The following table holds volume per atom and formation energy of 10 crystals that contain tungsten, as computed with rev-vdW-DF2 in VASP 6.6.1. The column of mean atomic mass comes from the chemical formula alone.

| crystal | structure | mean atomic mass (u) | volume per atom (Å³) | formation energy (eV/atom) |
|---|---|---|---|---|
| WSnO5 | Pmma | 54.65 | 14.84 | -1.870 |
| Ta2W2Te7S | Cm | 137.90 | 25.27 | -0.266 |
| WMo | CsCl type | 139.90 | 15.76 | -0.013 |
| WTe2 | Pmn2_1 | 146.35 | 26.04 | -0.077 |
| VW2MoS8 | Imm2 | 64.25 | 17.62 | -0.999 |
| W2Sn2Te7Se | P3m1 | 131.44 | 26.87 | -0.021 |
| W4TeSe5S2 | P3m1 | 110.16 | 20.46 | -0.565 |
| ReWTe3S | P3m1 | 130.82 | 23.45 | -0.039 |
| V2W2Te7Se | Pm | 120.14 | 24.17 | -0.245 |
| VWMo2Te8 | Pmm2 | 120.62 | 25.15 | -0.205 |

- We see a general tendency for a higher mean atomic mass to go with a higher formation energy.
- Compare Ta2W2Te7S with ReWTe3S: the mean atomic mass of Ta2W2Te7S is higher (137.90 u against 130.82 u), and still its formation energy is lower, at -0.266 eV/atom against -0.039 eV/atom.
- One more counterexample comes from WTe2 and W2Sn2Te7Se. For mean atomic mass, we get 146.35 u for WTe2 and 131.44 u for W2Sn2Te7Se. For formation energy, we get -0.077 eV/atom for WTe2 and -0.021 eV/atom for W2Sn2Te7Se. So WTe2 has the higher mean atomic mass but the lower formation energy.
- Averaged over the 7 crystals that contain tellurium, the formation energy is -0.203 eV/atom, against -0.961 eV/atom for the rest.
- WMo has the highest formation energy in the table, at -0.013 eV/atom, and WSnO5 the lowest, at -1.870 eV/atom.